For 15 crystals that contain fluorine, minimum direct gaps as calculated with PBE+D3(BJ) using VASP. Structures were relaxed beforehand with PBEsol. Unlike the other columns, mean atomic mass follows directly from the formula.

\begin{tabular}{lrrr}
\hline
crystal & structure & minimum direct gap (eV) & mean atomic mass (u) \\
\hline
BaZnAsF & P4/nmm & 0.26 & 74.2 \\
SrCdSbF & P4/nmm & 0.76 & 85.2 \\
LiCd5O3F5 & R3m & 0.90 & 50.9 \\
LiAgF4 & P2\_1/c & 1.64 & 31.8 \\
CsRbPb2F6 & P4/mmm & 2.79 & 74.7 \\
Al4N3F3 & C2 & 3.23 & 20.7 \\
RbSeCF3 & P2\_1/c & 3.74 & 38.9 \\
BaIF & P4/nmm & 3.88 & 94.4 \\
KF & rock salt & 6.30 & 29.0 \\
RbCOF3 & P2\_1/c & 6.42 & 28.4 \\
CaF2 & Pmc2\_1 & 6.82 & 26.0 \\
K2NaAlF6 & Fm-3m & 7.18 & 24.2 \\
SrCa2F6 & P-3m1 & 7.37 & 31.3 \\
CaF2 & fluorite & 7.68 & 26.0 \\
AlF3 & R-3c & 7.82 & 21.0 \\
\hline
\end{tabular}

Crystals with a higher mean atomic mass mostly have a smaller minimum direct gap. An exception is SrCa2F6: its mean atomic mass is higher than that of Al4N3F3 (31.3 u against 20.7 u), yet its minimum direct gap is larger (7.37 eV against 3.23 eV). Averaged over the 3 crystals that contain calcium, minimum direct gap is 7.29 eV. The remaining crystals average 3.74 eV.